### Calculated density and volume per atom of crystals that contain antimony

This table brings together the density and volume per atom of 12 crystals that contain antimony. The numbers come from calculations with rVV10 in the unnamed plane-wave code. The mean atomic mass in the table is not a calculated result but follows directly from each formula.

```
crystal             mean atomic mass (u)  density (g/cm³)  volume per atom (Å³)
AgSbCl4 (C2/m)                      61.9              3.8                  27.1
ScGeSnSbS5 (P3m1)                   57.6              4.1                  23.2
MnSbS3 (R-3)                        54.6              4.3                  21.2
Sc5SbTe7Se2 (P3m1)                  93.2              5.2                  29.7
SiSbTe3 (R-3)                      106.5              5.3                  33.3
Ge2Sb2O5 (P-3m1)                    52.1              5.7                  15.2
Ge2SnSb6Te9S3 (Cm)                 106.6              5.7                  31.2
GeSn2Sb6Te9S3 (Cm)                 108.8              5.7                  31.7
SnSb2Te3S (Cm)                     111.0              5.7                  32.1
Ga4BiSb3 (I4mm)                    106.6              6.5                  27.4
GaAuSb2Te5 (P-3m1)                 127.6              7.0                  30.3
Bi5SbTe3Se3 (P3m1)                 148.9              7.4                  33.2
```

- The density spans from 3.8 g/cm³ for AgSbCl4 up to 7.4 g/cm³ for Bi5SbTe3Se3.
- Sorting the table by mean atomic mass shows that the density mostly increases along with it, in the sense that a higher mean atomic mass tends to go with a higher density.
- Not every crystal fits, though. Sc5SbTe7Se2 has a mean atomic mass of 93.2 u against 52.1 u for Ge2Sb2O5, but its density, at 5.2 g/cm³, is lower than the 5.7 g/cm³ of Ge2Sb2O5.
- Although the atoms of Sc5SbTe7Se2 are heavier than those of Ge2Sb2O5, Sc5SbTe7Se2 is less dense. This comes down to space: the volume per atom is 29.7 Å³ for Sc5SbTe7Se2 and 15.2 Å³ for Ge2Sb2O5.
- For the 7 entries that contain tellurium, the mean density comes to 6.0 g/cm³, while the remaining crystals average 4.9 g/cm³.